Listed in the table are the band gaps of 10 crystals that contain oxygen, computed with r2SCANh using the unnamed code. The structures themselves come from an earlier relaxation with PBEsol, not from the method used for the properties. Do not mistake the mean atomic mass for a computed property, because it comes straight from the formula of each crystal.

```
crystal     structure  band gap (eV)  mean atomic mass (u)
TiO2         I4_1/amd          3.379                  26.6
Ca2Ti2MnO8       C2/m          3.740                  27.6
GeO2           rutile          3.288                  34.9
ZrSiGe2O6        Pmm2          2.682                  36.1
BaCaSn2O6       I-42m          3.156                  51.1
MgCd3O4          P3m1          1.260                  53.2
Ba2HfTiO6        Amm2          4.105                  59.7
LaIn2BiO6         R32          2.952                  67.4
HfO2         P4_2/mnm          5.500                  70.2
Ce2SnPbO6          R3          2.219                  70.2
```

We looked for a connection between mean atomic mass and band gap in these data but found none that is clear. HfO2 stands out with the largest band gap in the table (5.500 eV), while the smallest band gap belongs to MgCd3O4 (1.260 eV).

A word of caution: calculations like these say nothing about whether every crystal here can be made, and some of them are known only on paper.